Table of band gap, minimum optical phonon frequency, volume per atom and maximum zone-centre phonon frequency without LO shift for crystals that contain arsenic

The table lists band gap, minimum optical phonon frequency, volume per atom and maximum zone-centre phonon frequency without LO shift for 13 crystals that contain arsenic. All values were calculated at the LDA level with the unnamed code.

| crystal | structure | band gap (eV) | min. optical phonon at Γ (cm⁻¹) | volume per atom (Å³) | max. phonon at Γ, no LO shift (cm⁻¹) |
|---|---|---|---|---|---|
| CaBiAsO6 | P312 | 1.755 | 100.07 | 12.622 | 657.8 |
| SrBiAsO6 | P312 | 1.781 | 105.00 | 13.716 | 657.0 |
| LaAsO4 | I4_1/amd | 4.129 | 77.98 | 14.393 | 848.8 |
| NiGeAs | half-Heusler | 0.000 | 156.37 | 15.337 | 188.5 |
| Ru2AsSe | Pmm2 | 0.000 | 53.95 | 15.846 | 287.9 |
| NbAs | I4_1md | 0.000 | 151.99 | 16.838 | 275.8 |
| AlB5As6 | P-6m2 | 0.000 | -331.42 | 18.946 | 750.2 |
| Al3BAs4 | P-43m | 0.601 | 102.01 | 19.837 | 535.3 |
| AlGa3SbAs3 | Pmm2 | 0.391 | 54.82 | 23.475 | 367.4 |
| Zn2AsBr | R3m | 0.000 | 39.84 | 23.504 | 268.9 |
| Al2InAs3 | P3m1 | 0.841 | 47.40 | 23.892 | 369.6 |
| Al6Sb3As2P | P3m1 | 0.398 | 35.93 | 24.872 | 426.5 |
| AlGaBiAs | R3m | 0.000 | 40.74 | 26.448 | 348.4 |

The 3 crystals that contain oxygen have a mean band gap of 2.555 eV. The others average 0.223 eV. In this table, maximum zone-centre phonon frequency without LO shift and band gap tend to rise together. AlB5As6 and Al2InAs3 go against this tendency. AlB5As6 has the higher maximum zone-centre phonon frequency without LO shift (750.2 cm⁻¹ against 369.6 cm⁻¹), but its band gap is smaller (0.000 eV against 0.841 eV). Band gaps calculated with LDA are usually smaller than measured ones. LDA tends to underestimate volumes slightly. Densities from LDA are then slightly overestimated. Negative values in the phonon table stand for imaginary frequencies. An imaginary frequency means the structure is not stable in this form. Calculations like these do not show which crystals can be made. A few of the crystals listed exist only on paper.